We run VASP 6.6.1 with r2SCAN+rVV10 on 7 films that contain zinc and report their calculated ionisation energy, electron affinity and minimum direct gap in the table. The structures come from a prior relaxation with PBE.

```
crystal	crystal structure	film	ionisation energy (eV)	electron affinity (eV)	minimum direct gap (eV)
ZnSnAs2(11-20)	P3m1	8.4 Å	5.2	4.486	0.709
CaZn2As2(10-11)	P-3m1	9.7 Å	4.9	3.878	1.059
ZnAlInS4(11-20)	R3m	9.9 Å	6.0	4.312	1.694
Zn4TeSe2S(11-20)	P3m1	10.2 Å	5.6	3.641	2.008
MgZnO2(11-20)	P3m1	9.9 Å	6.0	3.532	2.474
MgZnTe2(11-20)	P3m1	11.2 Å	5.8	3.267	2.538
Zn4SeS3(010)	Cm	5.9 Å	6.2	3.492	2.725
```

The electron affinity reaches its maximum for ZnSnAs2(11-20) (4.486 eV) and its minimum for MgZnTe2(11-20) (3.267 eV). A larger electron affinity tends to go with a smaller minimum direct gap in this set. An exception is ZnAlInS4(11-20), whose electron affinity of 4.312 eV is larger than that of CaZn2As2(10-11) (3.878 eV), while its minimum direct gap, 1.694 eV, is larger than that of CaZn2As2(10-11), 1.059 eV.